**Calculated Poisson's ratio and Fermi velocity for crystals that contain strontium**

SIESTA 5.4.2 calculations at the PBEsol level gave the Poisson's ratio and Fermi velocity of the 6 crystals that contain strontium listed here.

```
crystal           Poisson's ratio  mean Fermi velocity (×10⁵ m/s)
SrCa (R-3m)                 0.380                             3.1
SrCa (Pmma)                 0.389                             2.5
SrFeO2 (P4/mmm)             0.222                             3.5
SrCa (CsCl type)            0.328                             2.5
SrCuO2 (P4/mmm)             0.249                             6.6
SrSi2 (R-3m)                0.208                             4.6
```

The Fermi velocity tends to be lower where the Poisson's ratio is higher. Compare SrCa (R-3m) and SrCa (CsCl type): the Poisson's ratio is 0.380 against 0.328, the Fermi velocity 3.1 ×10⁵ m/s against 2.5 ×10⁵ m/s, so SrCa (R-3m) combines a higher Poisson's ratio with a Fermi velocity that is higher. SrCa (Pmma) has the highest Poisson's ratio in the table (0.389), and SrSi2 has the lowest (0.208).